We calculated the maximum shift of a host atom, maximum atomic spin moment and outward shift of the neighbours of 9 chromium vacancies with r2SCAN, using the unnamed code. The results are collected in the table.

```
crystal,crystal structure,defect,max. shift of a host atom (Å),max. spin moment of an atom (μB),mean outward shift of neighbours (Å)
Cr2FeS4,spinel,"Cr vacancy, cell of 27 atoms",0.14,3.47,0.09
MgMnCr4Se8,F-43m,"Cr vacancy, cell of 27 atoms",0.12,4.28,0.09
ZnCr2O4,I4_1/amd,"Cr vacancy, cell of 27 atoms",0.24,2.41,0.17
Cr2F5,C2/c,"Cr vacancy (4-fold site), cell of 27 atoms",0.91,3.05,0.33
CrFeO3,R-3,"Cr vacancy, cell of 39 atoms",0.21,3.81,0.17
MnCr2O4,spinel,"Cr vacancy, cell of 27 atoms",0.30,3.90,0.22
Cr2CdS4,spinel,"Cr vacancy, cell of 27 atoms",0.16,2.80,0.13
CrAg2O2,P-3m1,"Cr vacancy, cell of 34 atoms",0.25,2.06,0.23
NaCrS2,R-3m,"Cr vacancy, cell of 27 atoms",0.17,2.63,0.16
```

In most cases, the crystals with the larger maximum shift of a host atom also showed the larger outward shift of the neighbours. The Cr vacancy in MnCr2O4 and the Cr vacancy in CrAg2O2 went against the tendency. The maximum shift of a host atom was larger for the Cr vacancy in MnCr2O4 (0.30 Å) than for the Cr vacancy in CrAg2O2 (0.25 Å), while the outward shift of the neighbours of the Cr vacancy in MnCr2O4 (0.22 Å) was smaller than that of the Cr vacancy in CrAg2O2 (0.23 Å). For the 3 crystals that contain sulfur, the mean outward shift of the neighbours came to 0.13 Å, compared with 0.20 Å for the others.